The maximum gap near the Fermi level and maximum atomic spin moment of point defects in crystals that contain yttrium

Below are the maximum gap near the Fermi level and maximum atomic spin moment of 12 point defects in crystals that contain yttrium. None of these numbers comes from experiment. They were all calculated in the unnamed code at the HSE06 level. Before these calculations, each structure was relaxed with r2SCAN.

```json
[
  {"crystal": "LuYTa2O8", "crystal structure": "C2", "defect": "far pair of N dopants, cell of 24 atoms", "max. gap near the Fermi level (eV)": 2.59, "max. spin moment of an atom (μB)": 0.604},
  {"crystal": "YAlO3", "crystal structure": "R32", "defect": "Mg-doped, cell of 40 atoms", "max. gap near the Fermi level (eV)": 5.33, "max. spin moment of an atom (μB)": 0.166},
  {"crystal": "BaY2O4", "crystal structure": "spinel", "defect": "Ba vacancy, cell of 27 atoms", "max. gap near the Fermi level (eV)": 3.21, "max. spin moment of an atom (μB)": 0.497},
  {"crystal": "Y2Ti2O7", "crystal structure": "Fd-3m", "defect": "F-doped, cell of 44 atoms", "max. gap near the Fermi level (eV)": 3.15, "max. spin moment of an atom (μB)": 0.309},
  {"crystal": "YScAlInO6", "crystal structure": "R3", "defect": "Zn-doped, cell of 40 atoms", "max. gap near the Fermi level (eV)": 4.31, "max. spin moment of an atom (μB)": 0.128},
  {"crystal": "YScTa2O8", "crystal structure": "P2", "defect": "Zr-doped, cell of 48 atoms", "max. gap near the Fermi level (eV)": 5.52, "max. spin moment of an atom (μB)": 0.075},
  {"crystal": "LaY3O6", "crystal structure": "P3m1", "defect": "Zr-doped, cell of 40 atoms", "max. gap near the Fermi level (eV)": 5.11, "max. spin moment of an atom (μB)": 0.149},
  {"crystal": "Y2Sc4O9", "crystal structure": "R3", "defect": "Y vacancy (7-fold site), cell of 59 atoms", "max. gap near the Fermi level (eV)": 3.76, "max. spin moment of an atom (μB)": 0.728},
  {"crystal": "LaYO3", "crystal structure": "R32", "defect": "Ba-doped, cell of 30 atoms", "max. gap near the Fermi level (eV)": 5.18, "max. spin moment of an atom (μB)": 0.165},
  {"crystal": "YTaO4", "crystal structure": "C2/c", "defect": "Mg-doped, cell of 24 atoms", "max. gap near the Fermi level (eV)": 5.03, "max. spin moment of an atom (μB)": 0.280},
  {"crystal": "YGa2N3", "crystal structure": "P3m1", "defect": "Mn-doped, cell of 24 atoms", "max. gap near the Fermi level (eV)": 0.84, "max. spin moment of an atom (μB)": 3.482},
  {"crystal": "YSiTe3", "crystal structure": "–", "defect": "Si-on-Te antisite, sheet, cell of 40 atoms", "max. gap near the Fermi level (eV)": 1.38, "max. spin moment of an atom (μB)": 0.559}
]
```

The maximum gap near the Fermi level and the maximum atomic spin moment tend to move in opposite directions in this table. A crystal with a larger maximum gap near the Fermi level will most often have a smaller maximum atomic spin moment. A few may break the pattern. Here is a case that breaks the rule. Mg-doped YAlO3 has a maximum gap near the Fermi level of 5.33 eV, Zn-doped YScAlInO6 one of 4.31 eV. So the maximum gap near the Fermi level is larger for Mg-doped YAlO3. Its maximum atomic spin moment is 0.166 μB, though, and that is larger than 0.128 μB for Zn-doped YScAlInO6. For Mn-doped YGa2N3 the maximum atomic spin moment is 3.482 μB. No crystal in the table goes above that. For Zr-doped YScTa2O8 it is 0.075 μB, and none goes below.